The table below lists the density, density of states near the Fermi level and mean nearest-neighbour distance of 8 crystals of space group P3m1 that contain tin, all calculated with PBE in SIESTA 5.4.2.

| crystal | density (g/cm³) | DOS within 0.2 eV of the Fermi level (states/eV per atom) | mean nearest-neighbour distance (Å) |
|---|---|---|---|
| CoCuSnBi | 9.55 | 0.7 | 2.59 |
| NiAuSnBi | 11.00 | 0.5 | 2.70 |
| ZnInNiSn | 7.58 | 0.5 | 2.59 |
| CuAuPd3Sn | 11.86 | 0.4 | 2.71 |
| Ge3Sn | 5.06 | 0.1 | 2.59 |
| Si3Ge4Sn | 4.22 | 0.1 | 2.47 |
| Si5Sn3 | 3.92 | 0.1 | 2.52 |
| SiGe3Sn4 | 5.00 | 0.0 | 2.64 |

- The mean nearest-neighbour distance is largest for CuAuPd3Sn, at 2.71 Å, and smallest for Si3Ge4Sn, at 2.47 Å.
- On the whole, crystals with a larger mean nearest-neighbour distance also have a higher density, although the pattern is not perfect.
- SiGe3Sn4 goes against this. Its mean nearest-neighbour distance is larger than that of CoCuSnBi (2.64 Å against 2.59 Å), yet its density is lower (5.00 g/cm³ against 9.55 g/cm³).